Results for crystals of space group C2/m that contain carbon: density of states near the Fermi level and formation energy

The table below lists the density of states near the Fermi level and formation energy of 9 crystals of space group C2/m that contain carbon, all calculated with r2SCAN in the unnamed code.

```
crystal    DOS within 0.2 eV of the Fermi level (states/eV per atom)  formation energy (eV/atom)
SiGeC                                                           0.05                        0.38
Nb4V2C3                                                         0.43                       −0.55
Ta2Nb3C5                                                        0.32                       −0.72
ZrTaC2                                                          0.26                       −0.93
Zr2Nb4C3                                                        0.61                       −0.62
HfTa2NbC4                                                       0.29                       −0.85
Hf6Al2CN                                                        0.47                       −0.88
V2GeC                                                           0.84                       −0.47
Ta2Nb4C3                                                        0.26                       −0.66
```

No clear tendency linked the formation energy to the density of states near the Fermi level among these crystals. The density of states near the Fermi level ranged from 0.05 states/eV per atom for SiGeC up to 0.84 states/eV per atom for V2GeC. The 4 crystals that contain tantalum had a mean density of states near the Fermi level of 0.28 states/eV per atom. The others had a mean of 0.48 states/eV per atom.